**Crystals of space group P2/m that contain oxygen compared by volume per atom and band gap**

Here are 11 crystals of space group P2/m that contain oxygen, each with its volume per atom and band gap. None of these numbers is measured. They come from r2SCAN calculations that I ran in GPAW.

```
crystal,volume per atom (Å³),band gap (eV)
Ru3WO8,10.66,0.0
Co2CuPtO4,10.05,0.0
Ir3WO8,10.79,0.0
TiCu3O4,11.51,0.4
TlCu7O4,14.45,0.5
Cu7AuO4,13.52,0.6
Cu7AgO4,13.48,0.7
NbVO5,15.11,1.4
LaYCu2O4,16.70,2.6
SiGe3O8,8.96,3.0
Mg6ZnCdO8,9.88,3.5
```

In this table I find no clear connection between the volume per atom and the band gap.